## Table of minimum optical phonon frequency, elastic constant C33 and Young's modulus for crystals that contain aluminium

The 12 crystals that contain aluminium in the table come with their minimum optical phonon frequency, elastic constant C33 and Young's modulus. These are PET-MAD-S 1.6 results from UPET. The mean atomic mass follows directly from each formula.

| crystal | mean atomic mass (u) | min. optical phonon at Γ (cm⁻¹) | C33 (GPa) | Young's modulus (GPa) |
|---|---|---|---|---|
| Al4CuRh (I422) | 45.7 | 140.13 | 143.3 | 52.2 |
| LiAlS2 (P3m1) | 24.5 | 91.26 | 62.7 | 54.3 |
| AlCuTe2 (R3m) | 86.4 | 46.77 | 90.8 | 57.8 |
| AlAuSn2 (P-3m1) | 115.3 | 80.42 | 112.7 | 61.5 |
| Al4GeSb2Se (I-42m) | 62.9 | 76.36 | 87.6 | 78.1 |
| Al3Sb2As (I-4m2) | 66.6 | 65.64 | 84.6 | 80.3 |
| LuAl2GaS6 (R3) | 49.1 | 91.22 | 140.8 | 90.4 |
| Al3In4P7 (R3m) | 54.1 | 34.12 | 141.1 | 93.1 |
| Zr10AlGaPb6 (P-31m) | 125.1 | 52.38 | 164.6 | 145.2 |
| Y2ScAlN4 (R3m) | 38.2 | 118.74 | 386.7 | 263.4 |
| Y2Sc2Al3N7 (R-3m) | 31.9 | 78.19 | 460.9 | 323.5 |
| AlWN2 (P6_3/mmc) | 59.7 | 87.74 | 762.2 | 473.7 |

Of all entries, AlWN2 has the highest elastic constant C33, 762.2 GPa. LiAlS2 has the lowest one, 62.7 GPa. Crystals with a higher elastic constant C33 mostly have a higher Young's modulus as well. Compare Al4CuRh (elastic constant C33 143.3 GPa, Young's modulus 52.2 GPa) with Al3Sb2As (elastic constant C33 84.6 GPa, Young's modulus 80.3 GPa). Here the crystal with the higher elastic constant C33 has the lower Young's modulus. The 3 crystals that contain nitrogen have a mean elastic constant C33 of 536.6 GPa. The others average 114.2 GPa.